### Crystals that contain molybdenum compared by band gaps

Using WC in FLEUR, band gaps were calculated for 10 crystals that contain molybdenum, and the table gives the results. All structures come from an earlier relaxation with rev-vdW-DF2, a different method. The column of mean atomic mass follows from the formula alone.

| crystal | structure | mean atomic mass (u) | band gap (eV) |
|---|---|---|---|
| MoSnCl4 | P2/m | 59 | 0.000 |
| VMoCl4 | P2/m | 48 | 0.000 |
| MoTeSe | P3m1 | 101 | 0.000 |
| WMoP2I2 | P-6m2 | 99 | 0.000 |
| TaMoTe2S2 | P3m1 | 99 | 0.000 |
| Mo2TeSe2S | P3m1 | 85 | 0.439 |
| WMo3Te6Se2 | P3m1 | 116 | 0.590 |
| MoSeS | P-6m2 | 69 | 0.664 |
| MoTe2 | P6_3/mmc | 117 | 0.692 |
| MoS2 | P6_3/mmc | 53 | 0.827 |

No clear link between the band gap and the mean atomic mass can be seen here.

As with any calculation of this kind, there is no indication of whether all these crystals can be made. Some exist only on paper.